Each row of the table is one of 11 sheets that contain hafnium, and the columns give the energy above the bulk and electron affinity. These values were obtained by calculation with rev-vdW-DF2 in Quantum ESPRESSO.

<table>
<tr><th>crystal</th><th>form</th><th>energy above the bulk (J/m²)</th><th>electron affinity (eV)</th></tr>
<tr><td>Hf2TiS6</td><td>single layer</td><td>0.331</td><td>5.65</td></tr>
<tr><td>Hf2SnS6</td><td>2 layers</td><td>0.307</td><td>5.79</td></tr>
<tr><td>HfSnO3</td><td>2 layers</td><td>0.193</td><td>2.61</td></tr>
<tr><td>Zr2HfTiSe8</td><td>2 layers</td><td>0.343</td><td>5.54</td></tr>
<tr><td>ZrHfS4</td><td>2 layers</td><td>0.341</td><td>5.48</td></tr>
<tr><td>Hf3Te2Se2S2</td><td>single layer</td><td>0.246</td><td>5.05</td></tr>
<tr><td>HfSnS4</td><td>single layer</td><td>0.282</td><td>6.46</td></tr>
<tr><td>ZrHfSe3S</td><td>2 layers</td><td>0.324</td><td>5.40</td></tr>
<tr><td>Zr2Hf3S10</td><td>2 layers</td><td>0.329</td><td>5.47</td></tr>
<tr><td>HfS2</td><td>4 layers</td><td>0.301</td><td>6.17</td></tr>
<tr><td>ZrHf4Se10</td><td>2 layers</td><td>0.330</td><td>5.31</td></tr>
</table>

Start by finding the ends of the range. HfSnS4 has the largest electron affinity in the table, 6.46 eV, and HfSnO3 has the smallest electron affinity, 2.61 eV. The energy above the bulk and the electron affinity do not follow each other in any clear way across these crystals. Group the crystals by whether they contain sulfur. The 8 that do have a mean electron affinity of 5.68 eV, the others one of 4.49 eV.